The table below lists the maximum gap near the Fermi level and maximum atomic spin moment of 6 point defects in crystals that contain oxygen, calculated with PBE in CP2K. The geometries come from an earlier relaxation with r2SCAN.

| crystal | crystal structure | defect | max. gap near the Fermi level (eV) | max. spin moment of an atom (μB) |
|---|---|---|---|---|
| ZrHfO4 | I4_1/a | Cu-doped, cell of 24 atoms | 3.03 | 0.53 |
| GeBi2O5 | Cmc2_1 | Sb-doped, cell of 32 atoms | 1.33 | 0.49 |
| Na3SbO4 | P-43n | Ge-doped, cell of 32 atoms | 2.43 | 0.24 |
| MgO | rock salt | far pair of N dopants, cell of 32 atoms | 3.81 | 0.80 |
| KNbO3 | R3m | Ti-doped, cell of 35 atoms | 2.07 | 0.10 |
| VCrO4 | Cmcm | 25% Hf | 0.90 | 2.87 |

The largest maximum gap near the Fermi level here is that of MgO (far pair of N dopants), 3.81 eV, and the smallest is found for VCrO4 with 25% Hf, 0.90 eV. No clear trend links the maximum gap near the Fermi level to the maximum atomic spin moment in these results.